Crystals of space group I4/mmm: elastic constant C33, bulk modulus and minimum optical phonon frequency

Using SevenNet with SevenNet-0, we computed the elastic constant C33, bulk modulus and minimum optical phonon frequency of 16 crystals of space group I4/mmm. The table gives the values.

| crystal | C33 (GPa) | bulk modulus (GPa) | min. optical phonon at Γ (cm⁻¹) |
|---|---|---|---|
| Hf2TaC3 | 588.0 | 283 | 79 |
| Zr3Hf2N5 | 472.0 | 271 | 70 |
| Nb2W2C3 | 443.4 | 322 | -55 |
| Sc3In2N5 | 323.0 | 192 | 90 |
| CaZn2O3 | 242.8 | 134 | -103 |
| CoNi2Pd | 227.5 | 198 | 141 |
| Mg5Cu2O7 | 223.0 | 155 | 84 |
| La2Cu2PbO6 | 199.6 | 128 | -30 |
| Fe4CoNi3 | 182.9 | 145 | 90 |
| Al2NiPt | 170.2 | 160 | 55 |
| Co2PdSi6 | 148.0 | 131 | 56 |
| SrCaCo2O4 | 130.1 | 92 | -151 |
| Ag5Au4 | 124.0 | 108 | 55 |
| CoNi2Sn6 | 118.0 | 83 | 42 |
| Sb2SeO2 | 107.0 | 78 | -61 |
| Ba4CdO5 | 87.6 | 54 | -162 |

In most cases, the crystals with the higher elastic constant C33 also showed the higher bulk modulus. Comparing CaZn2O3 with Al2NiPt gave an exception. CaZn2O3 had a higher elastic constant C33, 242.8 GPa against 170.2 GPa, and still a bulk modulus that was lower, 134 GPa against 160 GPa. Frequencies listed as negative in the table were imaginary frequencies. Wherever one appeared, the structure was not stable in the form that was calculated.